## Calculated mean nearest-neighbour distance and surface energy for films with (001) faces

For 8 films with (001) faces I give here the mean nearest-neighbour distance and surface energy. The values come from my own calculations with PBE, run in SIESTA.

| crystal | crystal structure | film | mean nearest-neighbour distance (Å) | surface energy (J/m²) |
|---|---|---|---|---|
| Cu(001) | fcc | 10.7 Å | 2.54 | 1.76 |
| AuPt3(001) | C2/c | 9.1 Å | 2.76 | 1.53 |
| PdF2(001) | rutile | 3.5 Å | 1.95 | 0.54 |
| NbC(001) | rock salt | 11.2 Å | 2.19 | 1.52 |
| InN(001) | rock salt | 11.6 Å | 2.34 | 0.80 |
| LiO2(001) | Pnnm | 6.6 Å | 1.58 | 0.48 |
| W2Mo(001) | I4/mmm | 9.5 Å | 2.67 | 4.20 |
| CrF2(001) | P2_1/c | 9.4 Å | 1.98 | 0.89 |

I see a general tendency for the mean nearest-neighbour distance to be larger in crystals whose surface energy is higher. Cu(001) has a higher surface energy than AuPt3(001) (1.76 J/m² against 1.53 J/m²), yet its mean nearest-neighbour distance is smaller: 2.54 Å against 2.76 Å. Compare AuPt3(001) and NbC(001): similar surface energy, 1.53 J/m² and 1.52 J/m², but distinctly different mean nearest-neighbour distance, 2.76 Å and 2.19 Å. The largest mean nearest-neighbour distance in the table belongs to AuPt3(001) (2.76 Å), the smallest to LiO2(001) (1.58 Å).